The table below lists the maximum shift of a host atom and outward shift of the neighbours of 8 germanium vacancies, as calculated with Tersoff in LAMMPS.

```
crystal,crystal structure,defect,max. shift of a host atom (Å),mean outward shift of neighbours (Å)
Ge,P4_32_12,"Ge vacancy (site 2 of 2), cell of 23 atoms",1.13,0.37
Si7Ge,Pm,"Ge vacancy (site 2 of 2), cell of 31 atoms",0.22,0.17
Si3Ge2,R3m,"Ge vacancy (site 3 of 4), cell of 29 atoms",0.20,0.19
SiGe7,C2/m,"Ge vacancy (site 4 of 5), cell of 31 atoms",0.18,0.13
SiGe5,Imm2,"Ge vacancy (next to 4 Ge), +1% biaxial strain in the (001) plane, cell of 29 atoms",0.16,0.15
SiGe15,Pm,"Ge vacancy (site 2 of 15), cell of 31 atoms",0.14,0.10
Si3Ge5,Cm,"Ge vacancy (site 10 of 10), cell of 31 atoms",0.12,0.09
SiGe11,Cm,"Ge vacancy (site 2 of 11), cell of 23 atoms",0.11,0.09
```

In general, a larger maximum shift of a host atom goes together with a larger outward shift of the neighbours in this set, although the relation is not strict. The tendency does not hold for the Ge vacancy in Si7Ge and the Ge vacancy in Si3Ge2. With a maximum shift of a host atom of 0.22 Å, the Ge vacancy in Si7Ge exceeds the Ge vacancy in Si3Ge2 (0.20 Å) in this respect, but its outward shift of the neighbours of 0.17 Å is smaller than that of the Ge vacancy in Si3Ge2, which is 0.19 Å.